**Results for crystals of space group R3: maximum atomic spin moment, effective hole mass and volume per atom**

For 9 crystals of space group R3, the maximum atomic spin moment, effective hole mass and volume per atom were calculated with PBE in VASP. The values are collected in the following table.

| crystal | max. spin moment of an atom (μB) | hole mass (mₑ) | volume per atom (Å³) |
|---|---|---|---|
| YFeBi2O6 | 4.0 | 3.3 | 14.596 |
| SrHfFe2O6 | 3.7 | 3.1 | 12.089 |
| LuFeBi2O6 | 4.0 | 3.0 | 14.184 |
| BaHfMn2O6 | 4.3 | 2.3 | 12.820 |
| BaZrFe2O6 | 3.7 | 2.3 | 12.696 |
| InFe3O6 | 3.8 | 2.0 | 10.910 |
| BaHfFe2O6 | 3.7 | 2.0 | 12.691 |
| Fe2SnPbO6 | 3.7 | 1.7 | 12.392 |
| ScFe3O6 | 3.8 | 1.5 | 10.599 |

The table shows a tendency for the effective hole mass to be larger in crystals whose volume per atom is larger. The comparison of BaHfMn2O6 with SrHfFe2O6 departs from the trend: the volume per atom is 12.820 Å³ for BaHfMn2O6 and 12.089 Å³ for SrHfFe2O6, but the effective hole mass is 2.3 mₑ and 3.1 mₑ, so BaHfMn2O6 has the smaller value.